# Computed band gaps for crystals of two elements

For 7 crystals of two elements, the table gives the band gaps as calculated with OFR2 in VASP. The calculations use structures previously relaxed with HSE06. Unlike the other columns, the mean atomic mass follows directly from the formula.

```
crystal  structure  band gap (eV)  mean atomic mass (u)
Ga2Te3          Cc          0.823                 104.4
ZnTe      wurtzite          1.392                  96.5
Ga2Se3          Cc          1.310                  75.3
InS         I4/mmm          0.226                  73.4
ZnS       wurtzite          2.203                  48.7
SrO2        I4/mmm          2.864                  39.9
TiO2          Pbcn          2.781                  26.6
```

- Among these crystals, SrO2 has the largest band gap, at 2.864 eV, and InS the smallest band gap, at 0.226 eV.
- In general, the band gap is smaller for crystals whose mean atomic mass is higher.
- Against this tendency, ZnTe has a higher mean atomic mass than InS (96.5 u and 73.4 u) and still a larger band gap (1.392 eV and 0.226 eV).